I ran PBE calculations in VASP for 18 crystals that contain zinc, and the table gives the resulting effective electron mass and static permittivity.

| crystal | electron mass (mₑ) | static relative permittivity |
|---|---|---|
| ZrZnO3 (R3c) | 0.48 | 40.56 |
| ZnSiO3 (R32) | 0.30 | 20.04 |
| ZnS (zinc blende) | 0.17 | 9.37 |
| ZnPbS2 (P3m1) | 0.45 | 10.88 |
| Mg7ZnO8 (P2/m) | 0.34 | 12.18 |
| CaZnSe2 (P3m1) | 0.14 | 9.90 |
| MgZnSe2 (P6_3mc) | 0.13 | 9.12 |
| CaZn6CdS8 (P-42m) | 0.18 | 9.38 |
| MgZnO2 (Pmn2_1) | 0.27 | 7.78 |
| ZnAlGaSe4 (I-4) | 0.16 | 10.06 |
| ZnBe3O4 (Amm2) | 0.46 | 8.75 |
| ZnGa2Se4 (I-4) | 0.13 | 11.11 |
| MgZnCd2S4 (I-4) | 0.18 | 9.00 |
| K2MgZnF6 (Fm-3m) | 0.53 | 8.18 |
| ZnCO3 (R-3c) | 0.65 | 10.80 |
| CdZnS2 (P-4m2) | 0.14 | 9.97 |
| Zn2SeS (P-4m2) | 0.13 | 10.06 |
| MgZnIn4S8 (F-43m) | 0.13 | 13.82 |

The lowest static permittivity belonged to MgZnO2 (7.78) and the highest static permittivity to ZrZnO3 (40.56). There was no clear trend between the static permittivity and the effective electron mass in this set.